This table gives calculated minimum direct gap, Poisson's ratio, bulk modulus and Young's modulus for 9 crystals that contain gallium. The method is r2SCAN+D3(BJ), and the program is GPAW 26.7.0.

| crystal | structure | minimum direct gap (eV) | Poisson's ratio | bulk modulus (GPa) | Young's modulus (GPa) |
|---|---|---|---|---|---|
| Ga4Te3Se | Pm | 0.9 | 0.24 | 26.97 | 42.7 |
| Ga4Se3S | Cm | 1.6 | 0.24 | 32.22 | 49.5 |
| GaSe | R3m | 1.5 | 0.24 | 32.87 | 50.6 |
| GaInS2 | P-6m2 | 1.5 | 0.26 | 34.16 | 49.3 |
| AlGa2Sb3 | I-4m2 | 0.9 | 0.25 | 57.32 | 86.4 |
| AlGaSbAs | Pmm2 | 0.8 | 0.25 | 66.02 | 98.1 |
| AlGaSbP | Pmm2 | 0.8 | 0.25 | 71.79 | 105.6 |
| AlGaInP3 | P3m1 | 1.6 | 0.27 | 84.18 | 116.5 |
| AlGa2P3 | I-4m2 | 2.1 | 0.25 | 93.22 | 137.3 |

AlGa2P3 has the highest bulk modulus in the table, 93.22 GPa, and Ga4Te3Se has the lowest, at 26.97 GPa. The Young's modulus and the bulk modulus tend to rise together: a higher Young's modulus usually comes with a higher bulk modulus. Ga4Se3S and GaInS2 go against the tendency. With 49.5 GPa against 49.3 GPa, the Young's modulus of Ga4Se3S is higher, while its bulk modulus, 32.22 GPa, is lower than that of GaInS2, 34.16 GPa. Averaged over the 5 crystals that contain aluminium, the bulk modulus is 74.51 GPa. For the remaining crystals it is 31.55 GPa.